**The shear modulus, maximum zone-centre phonon frequency without LO shift and longitudinal speed of sound of crystals of space group R-3m**

We calculate the shear modulus, maximum zone-centre phonon frequency without LO shift and longitudinal speed of sound of 13 crystals of space group R-3m with MACE-MPA-0, using MACE, and collect the results in the table below. A note on the mass column. No calculation is needed for it. It comes from the chemical formula alone.

```
crystal,mean atomic mass (u),shear modulus (GPa),"max. phonon at Γ, no LO shift (cm⁻¹)",longitudinal speed of sound (km/s)
Zn2Al3InO8,32.5,83.1,661,7.5
Zr6NbN7,52.7,117.9,478,7.5
LiGa4Fe6,56.4,49.9,489,5.1
Ni2SeS,57.1,41.2,210,5.0
Hf3Ge3N8,61.8,111.1,731,6.4
TaVSi2,72.0,64.8,342,5.1
SiSn,73.4,17.9,355,4.2
Zr2Ta3C5,78.5,206.5,656,7.4
Ta2Al3Ni,83.6,113.2,482,6.0
Co2Ag3,88.3,40.7,187,4.2
CdPbSe2,119.4,19.5,140,3.2
Nb2FePt3,137.8,106.9,300,5.0
Rh3Pb2Te2,139.8,31.2,202,3.2
```

A rough rule holds in this set. A higher shear modulus tends to come with a higher longitudinal speed of sound. Treat it as a tendency only. Not every pair follows the trend. For Ta2Al3Ni the shear modulus is 113.2 GPa and the longitudinal speed of sound is 6.0 km/s. For Zn2Al3InO8 they are 83.1 GPa and 7.5 km/s. So Ta2Al3Ni has the higher shear modulus, but its longitudinal speed of sound is lower. Look at the 3 crystals that contain tantalum. On average their shear modulus is 128.2 GPa. For all the others it is 61.9 GPa.